## Computed net spin moment per atom and density of states near the Fermi level for a set of crystals of space group Cmmm that contain oxygen

The table lists the net spin moment per atom and density of states near the Fermi level of 9 crystals of space group Cmmm that contain oxygen, calculated with LDA in SIESTA. The geometries were taken from a prior relaxation with PBE. The mean atomic mass is fixed by the formula and does not depend on the calculations.

```
crystal,net moment per atom (μB),DOS within 0.2 eV of the Fermi level (states/eV per atom),mean atomic mass (u)
CrPS2O2,0.5,0.382,29.85
VCrS2O2,0.5,0.477,33.18
NbVO4,0.3,0.621,34.64
TiRuO4,0.1,0.625,35.49
NbCrS2O2,0.5,0.424,40.17
NbRuO4,0.1,0.666,43.00
TiTaO4,0.0,0.652,48.80
TaVO4,0.3,0.601,49.31
TaCrS2O2,0.5,0.403,54.84
```

Crystals with a higher density of states near the Fermi level tend to have a smaller net spin moment per atom. An exception is NbRuO4: its density of states near the Fermi level is higher than that of TiTaO4 (0.666 states/eV per atom against 0.652 states/eV per atom), yet its net spin moment per atom is larger (0.1 μB against 0.0 μB). Within the table, the 4 crystals that contain sulfur show a mean density of states near the Fermi level of 0.421 states/eV per atom, compared with 0.633 states/eV per atom for those that do not. Replacing one element by the next heavier member of its group lowers the density of states near the Fermi level each time (VCrS2O2 0.477 states/eV per atom, NbCrS2O2 0.424 states/eV per atom, TaCrS2O2 0.403 states/eV per atom).

Such calculations leave open whether all of these crystals can be made. A part of them exists only on paper.